**Survey of band gap and surface energy in films that contain boron**

We ran r2SCAN+rVV10 calculations in the unnamed code for 6 films that contain boron. The table gives the resulting band gap and surface energy for each of them.

| crystal | crystal structure | film | band gap (eV) | surface energy (J/m²) |
|---|---|---|---|---|
| Ta2BP(11-20) | R-3m | 6.7 Å | 0.00 | 2.85 |
| BP(110) | zinc blende | 11.3 Å | 0.46 | 2.33 |
| MgB2(10-11) | P6/mmm | 8.5 Å | 0.00 | 2.12 |
| Ti2BC(100) | P2_1/m | 8.7 Å | 0.00 | 2.00 |
| AlCu2BS4(100) | I-4 | 7.6 Å | 1.43 | 1.41 |
| GaAg2BS4(100) | I-4 | 5.5 Å | 1.81 | 0.72 |

As a rule, though not without exceptions, a crystal with a larger band gap in this table has a lower surface energy. Compare BP(110) with Ti2BC(100): the band gap is larger for BP(110) (0.46 eV against 0.00 eV), while the surface energy is higher (2.33 J/m² against 2.00 J/m²). Ta2BP(11-20) stands out with the highest surface energy in the table (2.85 J/m²), and GaAg2BS4(100) has the lowest surface energy (0.72 J/m²).